# Crystals of space group P2 and their densities of states near the Fermi level

We look at the densities of states near the Fermi level of 6 crystals of space group P2. The numbers are calculated, not measured. The method is WC, and the program is GPAW 26.7.0. The crystal structures were relaxed beforehand with r2SCAN. Note the difference in origin: the mean atomic mass is set by the formula, while the other values are calculated.

\begin{tabular}{lrr}
\hline
crystal & mean atomic mass (u) & DOS within 0.2 eV of the Fermi level (states/eV per atom) \\
\hline
TiNbMoSi6 & 45 & 0.336 \\
TiTaVSi6 & 50 & 0.299 \\
TiTaNbSi6 & 54 & 0.257 \\
ZrTiWSi6 & 55 & 0.256 \\
TiTaMoSi6 & 55 & 0.335 \\
TiTaWSi6 & 65 & 0.340 \\
\hline
\end{tabular}

TiTaWSi6 has the highest density of states near the Fermi level here, 0.340 states/eV per atom. ZrTiWSi6 has the lowest, 0.256 states/eV per atom. The density of states near the Fermi level does not follow the mean atomic mass in any clear way. Neither rises nor falls with the other.